Here are the minimum direct gap and effective electron mass I calculated for 9 crystals of space group Cmmm, using AM05 as implemented in SIESTA 5.4.2.

\begin{tabular}{lrr}
\hline
crystal & minimum direct gap (eV) & electron mass (mₑ) \\
\hline
Ca3BeF8 & 5.9 & 0.62 \\
Ca3ZnF8 & 5.5 & 0.62 \\
Ca3ZnO4 & 3.1 & 0.34 \\
Sr3ZnO4 & 2.0 & 0.29 \\
HfSnO4 & 1.9 & 0.31 \\
HfSiO4 & 1.7 & 0.51 \\
SnSiO4 & 1.6 & 0.26 \\
ZrSiO4 & 1.3 & 0.56 \\
TiSiO4 & 1.0 & 0.81 \\
\hline
\end{tabular}

As far as this table goes, the effective electron mass shows no clear dependence on the minimum direct gap. With each step down the group for the one element that changes, the effective electron mass decreases, as the series TiSiO4 0.81 mₑ, ZrSiO4 0.56 mₑ, HfSiO4 0.51 mₑ shows.